**Maximum atomic spin moment and density of states near the Fermi level of films that contain nickel**

This table covers maximum atomic spin moment and density of states near the Fermi level for 18 films that contain nickel. The numbers come from calculations. They were run in FLEUR MaX-R8.1 with PBEsol. The structures came from an earlier relaxation. That relaxation used PBE.

| crystal | crystal structure | film | max. spin moment of an atom (μB) | DOS within 0.2 eV of the Fermi level (states/eV per atom) |
|---|---|---|---|---|
| Al2CoNi(110) | P4/mmm | 6.1 Å | 0.000 | 0.6 |
| NiCu(11-20) | R-3m | 7.5 Å | 0.540 | 1.1 |
| Ni3Cu3Pd2(111) | – | 8 Å, Cu at the surface | 0.645 | 1.3 |
| Ni3Au3Pd2(111) | – | 8 Å, Au at the surface | 0.772 | 1.2 |
| Ni3Pd(111) | – | 8 Å, Ni at the surface | 0.773 | 1.8 |
| NiPt(110) | – | 8 Å, Pt at the surface | 0.816 | 1.7 |
| Ni2Au5Pd3(11-20) | – | 7 Å, Ni at the surface | 0.866 | 0.9 |
| Ni2Pt(100) | Immm | 6.7 Å | 0.872 | 1.6 |
| Ni3Pd2(100) | C2/m | 11.2 Å | 0.879 | 1.7 |
| Ni3PdPt(100) | – | 8 Å, Pd at the surface | 0.891 | 1.7 |
| MgNiO2(001) | – | 8 Å, Mg at the surface | 1.460 | 0.2 |
| Co2Ni5(110) | – | 9 Å, Co at the surface | 1.951 | 1.5 |
| Co2NiIr(100) | – | 10 Å, Co at the surface | 2.001 | 1.3 |
| FeNi6(100) | C2/m | 8.2 Å | 2.752 | 1.4 |
| FeNi(101) | P4/mmm | 12.3 Å | 2.817 | 0.8 |
| Fe2Ni2Pt(100) | – | 7 Å, Pt at the surface | 2.900 | 1.1 |
| Fe3Ni2(110) | I4/mmm | 7.1 Å | 2.970 | 1.1 |
| FeNi3(111) | Cu3Au type | 6.1 Å | 2.989 | 0.9 |

In this set, the density of states near the Fermi level does not follow the maximum atomic spin moment in any clear way. A similar maximum atomic spin moment does not mean a similar density of states near the Fermi level. Ni2Au5Pd3(11-20) has 0.866 μB and Ni2Pt(100) has 0.872 μB. Yet their density of states near the Fermi level values are 0.9 states/eV per atom and 1.6 states/eV per atom. Consider the crystals that contain iron. There are 5 of them. On average their maximum atomic spin moment is 2.886 μB, against 0.959 μB for the others.